Sheets that contain selenium: effective electron mass and band gap

Calculations with r2SCAN, run in GPAW 26.7.0, provide the effective electron mass and band gap of the 6 sheets that contain selenium in the table below. A relaxation with rev-vdW-DF2 precedes these calculations and supplies the structures.

```
crystal,form,electron mass (mₑ),band gap (eV)
Pb4Te2SeS,single layer,0.7,0.594
ScGe2SbSe5,single layer,0.3,0.886
Pb2TeSe,single layer,0.2,1.139
Sn4SeS3,single layer,0.2,1.166
Ge2SeS,4 layers,1.8,1.283
W2TeSe3,single layer,0.5,1.577
```

The mean effective electron mass is 0.9 mₑ among the 3 crystals that contain sulfur, compared with 0.3 mₑ among the others. The data give no clear link between the effective electron mass and the band gap.